We tabulate the Young's modulus and elastic constant C12 for 10 crystals that contain manganese. Every entry was calculated. The method is PBE, and the program is the unnamed code.

| crystal | structure | Young's modulus (GPa) | C12 (GPa) |
|---|---|---|---|
| MnCo | CsCl type | 270 | 146.69 |
| V2MnCoP2 | R3m | 262 | 138.35 |
| MnFeNi6 | Fm-3m | 251 | 146.65 |
| Ti2MnRu | P4/mmm | 225 | 111.13 |
| MnO2 | Fd-3m | 167 | 73.72 |
| TiMnO3 | R-3 | 158 | 145.77 |
| VMnB2O6 | R-3 | 156 | 119.78 |
| MnO | R-3m | 121 | 129.07 |
| Mn4P | Pm-3m | 86 | 23.12 |
| MnPtF6 | R-3 | 49 | -4.70 |

The elastic constant C12 ranges from -4.70 GPa to 146.69 GPa. The low end is MnPtF6. The high end is MnCo. Crystals with a higher elastic constant C12 mostly have a higher Young's modulus as well. This is a tendency, not a strict rule. An exception: MnO has an elastic constant C12 of 129.07 GPa, above the 73.72 GPa of MnO2. Its Young's modulus, 121 GPa, is lower than the 167 GPa of MnO2. Compare also TiMnO3 with Ti2MnRu. The elastic constant C12 is higher for TiMnO3, at 145.77 GPa against 111.13 GPa. The Young's modulus does not follow. For TiMnO3 it is 158 GPa, and for Ti2MnRu it is 225 GPa, so it is lower for TiMnO3. Compare MnCo with TiMnO3. Their elastic constants C12 are close, 146.69 GPa and 145.77 GPa. Their Young's moduli are not, 270 GPa and 158 GPa.